# Calculated band gap on the k-point mesh and lattice parameter a for a set of crystals of space group P-31c

Gathered in the table are 13 crystals of space group P-31c, together with their band gap on the k-point mesh and lattice parameter a as calculated with VASP 6.6.1 using PBE+U. Gaps under 0.1 eV are given as zero.

\begin{tabular}{lrr}
\hline
crystal & gap on the k-point mesh (eV) & a (Å) \\
\hline
NdCoSeO6 & 2.41 & 4.94 \\
TbVSeO6 & 1.33 & 5.14 \\
ErCrTeO6 & 2.64 & 5.18 \\
HoCrTeO6 & 2.65 & 5.18 \\
MgVCuF6 & 0.11 & 5.20 \\
LiNiPbF6 & 0.00 & 5.25 \\
CdCoCuF6 & 0.00 & 5.35 \\
MgCoAgF6 & 0.32 & 5.40 \\
SrMgMnF6 & 4.15 & 5.47 \\
CrCoAgF6 & 2.27 & 5.49 \\
GaTlNiF6 & 3.77 & 5.64 \\
CrAgPdF6 & 0.47 & 5.66 \\
VCdAuF6 & 0.71 & 5.77 \\
\hline
\end{tabular}

Knowing the band gap on the k-point mesh of a crystal in this set says little about its lattice parameter a, since the two vary without any evident pattern. The largest lattice parameter a in the set belongs to VCdAuF6 (5.77 Å), and the smallest to NdCoSeO6 (4.94 Å). Averaged over the 9 crystals that contain fluorine, the lattice parameter a is 5.47 Å, while the other crystals average 5.11 Å.